Defect formation energy and gap between filled and empty levels of point defects in crystals that contain sulfur

PBEsol calculations with VASP 6.6.1 were performed for 13 point defects in crystals that contain sulfur, and the resulting defect formation energy and gap between filled and empty levels are given in the table.

```
crystal	crystal structure	defect	defect formation energy (eV)	gap between filled and empty levels (eV)
ZrSiS	P4/nmm	S interstitial, cell of 25 atoms	4.66	0.0
Cd4SeS3	P3m1	Cd vacancy (site 3 of 4), cell of 31 atoms	3.71	0.0
Sr2SnS4	Ama2	Sn vacancy, cell of 27 atoms	3.39	1.2
NbCo2SbS2	Pmn2_1	S vacancy (next to 3 Co and 1 Nb), cell of 23 atoms	2.74	0.3
Zn3Cd2S5	R3m	S vacancy (site 1 of 5), cell of 29 atoms	2.12	1.6
Zn4Hg2SeS5	R3m	Hg vacancy (next to 3 S and 1 Se), cell of 35 atoms	2.06	0.0
TiSn3S8	R-3m	Sn vacancy, cell of 23 atoms	1.92	0.8
PtSnTeSe2S	–	Se-on-Pt antisite, sheet, cell of 36 atoms	1.62	1.0
Zn2TeS	P3m1	H interstitial, cell of 37 atoms	1.54	0.0
Ge6Te3SeS2	P1	Ge-on-S antisite (site 1 of 2), cell of 24 atoms	1.36	0.0
ZnCd2Te2S	P3m1	Cd-on-Zn antisite, cell of 24 atoms	0.12	0.2
Pb8Te4Se3S	C2/m	S-on-Se antisite (site 1 of 2), cell of 32 atoms	0.04	0.4
Zn2SeS	P-4m2	S-on-Se antisite, cell of 32 atoms	-0.31	1.6
```

A clear connection between gap between filled and empty levels and defect formation energy cannot be established from these data. Among the crystals listed, the S interstitial in ZrSiS exhibits the highest defect formation energy, at 4.66 eV, while the S-on-Se antisite in Zn2SeS exhibits the lowest, at -0.31 eV. The defects are treated as neutral, and their energies refer to atoms exchanged with the pure elements.